**Calculated defect formation energy and maximum shift of a host atom for indium interstitials**

For 10 indium interstitials I computed the defect formation energy and maximum shift of a host atom using PET-OMat-S as implemented in UPET 0.3.1. The values are collected below.

```json
[
  {"crystal": "Al2InAs3", "crystal structure": "P3m1", "defect": "In interstitial, cell of 55 atoms", "defect formation energy (eV)": 2.9, "max. shift of a host atom (Å)": 0.3},
  {"crystal": "ScIn2Cu3O6", "crystal structure": "C2/m", "defect": "In interstitial, cell of 37 atoms", "defect formation energy (eV)": 2.3, "max. shift of a host atom (Å)": 0.9},
  {"crystal": "In5As4N", "crystal structure": "R3m", "defect": "In interstitial, cell of 31 atoms", "defect formation energy (eV)": -0.5, "max. shift of a host atom (Å)": 3.1},
  {"crystal": "In3SbP2", "crystal structure": "C222", "defect": "In interstitial, cell of 25 atoms", "defect formation energy (eV)": 2.0, "max. shift of a host atom (Å)": 0.3},
  {"crystal": "YAl2InN4", "crystal structure": "P3m1", "defect": "In interstitial, +3% biaxial strain in the (0001) plane, cell of 33 atoms", "defect formation energy (eV)": 4.1, "max. shift of a host atom (Å)": 2.2},
  {"crystal": "InN", "crystal structure": "zinc blende", "defect": "In interstitial, cell of 33 atoms", "defect formation energy (eV)": 5.9, "max. shift of a host atom (Å)": 0.6},
  {"crystal": "Al5In3P8", "crystal structure": "Cm", "defect": "In interstitial, cell of 33 atoms", "defect formation energy (eV)": 3.9, "max. shift of a host atom (Å)": 0.3},
  {"crystal": "In4Sb3As", "crystal structure": "P-43m", "defect": "In interstitial, cell of 33 atoms", "defect formation energy (eV)": 1.1, "max. shift of a host atom (Å)": 0.2},
  {"crystal": "In2BAs3", "crystal structure": "P3m1", "defect": "In interstitial, +3% biaxial strain in the (0001) plane, cell of 25 atoms", "defect formation energy (eV)": 0.9, "max. shift of a host atom (Å)": 0.4},
  {"crystal": "In2AsP", "crystal structure": "R3m", "defect": "In interstitial, cell of 29 atoms", "defect formation energy (eV)": 2.5, "max. shift of a host atom (Å)": 0.3}
]
```

The defect formation energy and the maximum shift of a host atom appear unrelated here. Mean defect formation energy: 1.4 eV over the 5 crystals that contain arsenic, 3.6 eV over the rest. Of all entries, the In interstitial in InN comes out with the highest defect formation energy (5.9 eV), while the In interstitial in In5As4N has the lowest (−0.5 eV).

The defects are neutral, and their energies are for atoms exchanged with the pure elements.